### Point defects in crystals that contain germanium: change in volume per atom and distance to the site's neighbours

Here you find 6 point defects in crystals that contain germanium with their change in volume per atom and distance to the site's neighbours, all calculated with PBE using VASP 6.6.1.

```json
[
  {"crystal": "ZnIn2GeO6", "crystal structure": "R-3", "defect": "Bi-doped, cell of 40 atoms", "change in volume (%)": 6.11, "mean distance to neighbours (Å)": 2.203},
  {"crystal": "ZnGeN2", "crystal structure": "P3m1", "defect": "O-doped, cell of 36 atoms", "change in volume (%)": 1.11, "mean distance to neighbours (Å)": 2.046},
  {"crystal": "SiGe2Sn", "crystal structure": "P3m1", "defect": "As-doped, cell of 32 atoms", "change in volume (%)": 0.27, "mean distance to neighbours (Å)": 2.542},
  {"crystal": "Si2GeN4", "crystal structure": "Pm", "defect": "25% Sb", "change in volume (%)": 7.94, "mean distance to neighbours (Å)": 2.084},
  {"crystal": "Si5GeSn2", "crystal structure": "P3m1", "defect": "In-doped, cell of 32 atoms", "change in volume (%)": 1.35, "mean distance to neighbours (Å)": 2.569},
  {"crystal": "GeSn4C3", "crystal structure": "P-43m", "defect": "25% Ga", "change in volume (%)": -6.06, "mean distance to neighbours (Å)": 2.184}
]
```

Of all entries, Si2GeN4 with 25% Sb has the largest change in volume per atom, at 7.94 %, and GeSn4C3 with 25% Ga the smallest, at −6.06 %. I find no clear connection between change in volume per atom and distance to the site's neighbours among these crystals. I split the table into the 3 crystals that contain tin and the remaining ones. Their mean changes in volume per atom are −1.48 % and 5.05 %.